# Table of distance to the site's neighbours and change in volume per atom for point defects in crystals that contain scandium

This table holds calculated distance to the site's neighbours and change in volume per atom for 9 point defects in crystals that contain scandium, obtained with PBEsol in VASP 6.6.1.

| crystal | crystal structure | defect | mean distance to neighbours (Å) | change in volume (%) |
|---|---|---|---|---|
| ScAl2N3 | Cm | 16.7% C | 2.0688 | 3.00 |
| Sc4Al3N7 | Immm | 7.14% C | 2.1303 | 1.06 |
| ScInO3 | R3c | Sn-doped, cell of 40 atoms | 2.1552 | 0.58 |
| ScAl2GaN4 | Pmm2 | 25% Cd | 2.2388 | 6.43 |
| Sc4AlN5 | R-3m | 25% Zr | 2.2415 | 1.24 |
| YSc2AlN4 | P2/m | Sr-doped, cell of 32 atoms | 2.3987 | 1.58 |
| Sc2Al2InN5 | C2/m | Si-doped, cell of 30 atoms | 2.4435 | 6.11 |
| ScNi3 | Cu3Au type | 8.33% Co | 2.5824 | -0.02 |
| Sc2Al | P6_3/mmc | 25% In | 3.0980 | 2.04 |

No clear relation between change in volume per atom and distance to the site's neighbours showed up in this table. The mean change in volume per atom was 3.24 % for the 6 crystals that contain nitrogen, against 0.87 % for the rest. At the top of the range in change in volume per atom stood ScAl2GaN4 with 25% Cd with 6.43 %, and at the bottom ScNi3 with 8.33% Co with -0.02 %.